### Table of crystals of three elements with effective electron mass and band gap

Here are 10 crystals of three elements with their effective electron mass and band gap. These values come from PBE calculations run in GPAW.

\begin{tabular}{lrrr}
\hline
crystal & structure & electron mass (mₑ) & band gap (eV) \\
\hline
Zn3TeO2 & Cmc2\_1 & 0.107 & 0.39 \\
BiSbTe3 & Pmc2\_1 & 0.245 & 0.41 \\
Lu3C2I & P-3m1 & 0.268 & 0.41 \\
Na8SeS3 & Pm-3m & 0.276 & 2.32 \\
AgBS2 & I-42d & 0.384 & 2.04 \\
PtSn3S8 & R-3m & 0.564 & 1.05 \\
SiP2O7 & P6\_3/m & 0.617 & 5.71 \\
Pb2B2O5 & P-1 & 0.670 & 2.66 \\
TlBiF4 & P-42\_1m & 0.879 & 3.65 \\
Ca5As3H & P6\_3/mcm & 0.941 & 0.48 \\
\hline
\end{tabular}

- Of all the entries, Zn3TeO2 has the smallest effective electron mass (0.107 mₑ), while Ca5As3H has the largest (0.941 mₑ).
- Looking down the columns, crystals with a larger effective electron mass usually also show a larger band gap.
- For Ca5As3H and Na8SeS3, the effective electron mass is 0.941 mₑ and 0.276 mₑ, and the band gap is 0.48 eV and 2.32 eV. Here the crystal with the larger effective electron mass has the smaller band gap, against the tendency.

As a rule, band gaps from PBE come out smaller than those found by measurement.